The table below lists the ionisation energy and surface energy of 15 films that contain germanium, all calculated with PBE in CP2K.

```
crystal            crystal structure    film  ionisation energy (eV)  surface energy (J/m²)
Ge2SnTe2Se(11-20)               P3m1   8.4 Å                   4.889                  0.239
RbKGeF6(11-20)                  P3m1  11.7 Å                   7.767                  0.303
Ge2SnTeSe2(11-20)               P3m1   6.2 Å                   4.829                  0.306
TiGe2O6(001)                      C2  11.7 Å                   8.222                  0.431
GeO2(0001)                    P3_221  11.4 Å                   8.318                  0.490
SiGe6C(11-20)                   P3m1   3.9 Å                   4.790                  0.570
TiGeO4(010)                     Cmmm  13.0 Å                   7.844                  0.736
SnGeSiC(11-20)                  P3m1   7.5 Å                   4.528                  0.776
SiGeO4(010)                     Cmmm  15.5 Å                   7.667                  0.934
Si3GeC2(110)                  C222_1  13.7 Å                   4.789                  1.222
ZnGeN2(11-20)                    R3m   4.8 Å                   5.616                  1.250
GeSnO4(001)                   P2_1/c   7.5 Å                   7.553                  1.297
SiGeN2O(010)                      Cc   8.5 Å                   6.654                  1.704
Ge3N4(0001)                   P6_3/m   7.8 Å                   5.941                  1.907
Si2GeN4(010)                  P2_1/m   6.0 Å                   6.202                  2.264
```

Among the crystals listed, Si2GeN4(010) has the highest surface energy, at 2.264 J/m², while Ge2SnTe2Se(11-20) has the lowest, at 0.239 J/m². Comparing the ionisation energy with the surface energy across the table reveals no consistent pattern.